The table below holds 17 crystals that contain antimony. Its columns give the effective hole mass, band gap and effective electron mass. The values come from calculations with SCAN in VASP. The atomic positions and cells had already been relaxed with r2SCAN. The mean atomic mass follows from the formula, not from the calculations.

```
crystal	structure	hole mass (mₑ)	band gap (eV)	electron mass (mₑ)	mean atomic mass (u)
YSbO4	I4_1/amd	1.80	2.99	0.42	46
SiSbAsO7	P6_3	2.70	2.90	0.49	34
KSbS2	C2/c	0.89	1.74	0.48	56
Al5GaSbAs3P2	Cm	0.30	1.16	0.32	51
Al3Sb2As	Cm	0.21	1.08	0.12	67
Al3Ga3SbAs3P2	Cm	0.23	0.93	0.20	58
Sb2O5	P2_1/c	1.16	0.89	0.24	46
Al2Ga5InSb2P6	Fmm2	0.20	0.87	0.13	59
AlGa2SbAs2	Cm	0.12	0.74	0.06	73
Al4Sb3As	R3m	0.20	0.73	0.13	69
Al2Ga4SbAs3P2	Cm	0.21	0.69	0.14	62
Al3InSb3As	Cm	0.15	0.56	0.10	79
Al2GaIn5Sb2P6	Fmm2	0.28	0.56	0.08	70
Ge3Sb2Te3Se3	Cm	0.21	0.44	0.18	98
AlGa2Sb2P	P3m1	0.11	0.41	0.12	73
Al2In4SbAs5	Cm	0.08	0.40	0.04	84
NaLi2Lu3Rh3Sb3	Imm2	0.22	0.34	0.22	103
```

The range of the effective electron mass runs from 0.04 mₑ for Al2In4SbAs5 to 0.49 mₑ for SiSbAsO7. Crystals with a larger effective electron mass mostly have a larger effective hole mass as well. This is a tendency, not a strict rule. One exception is Al2Ga5InSb2P6 against Al2GaIn5Sb2P6. Al2Ga5InSb2P6 has the larger effective electron mass (0.13 mₑ against 0.08 mₑ). Yet its effective hole mass is smaller: 0.20 mₑ against 0.28 mₑ. Consider the 3 crystals that contain oxygen. Their effective electron mass averages 0.38 mₑ. For all other crystals, the average is 0.17 mₑ.

Calculations of this kind do not show whether all of these crystals can be made. Some of them exist only on paper.